This table summarises the surface energy and band gap of 8 films that contain phosphorus. Each value comes from a PBEsol calculation run in VASP.

```
crystal         crystal structure    film  surface energy (J/m²)  band gap (eV)
ZrMoP(10-10)                P-62m   6.0 Å                    2.5            0.0
GaInP2(11-20)                R-3m   7.5 Å                    0.6            0.0
HfCu2P2(0001)               P-3m1   6.1 Å                    0.8            0.0
RuP2(100)                    Pnnm  10.2 Å                    2.8            0.0
AlTlAsP(11-20)               P3m1  10.3 Å                    0.4            0.6
AlGaPN(010)                    Cm   8.7 Å                    0.8            0.8
Al2PN(11-20)                  R3m   6.9 Å                    0.6            1.3
Hg2PBr(11-20)                 R3m   4.3 Å                    0.1            1.9
```

There is a broad tendency for a higher surface energy to go with a smaller band gap. Compare AlGaPN(010) with GaInP2(11-20): the former has the higher surface energy, at 0.8 J/m² against 0.6 J/m², but its band gap of 0.8 eV is larger than the 0.0 eV of GaInP2(11-20).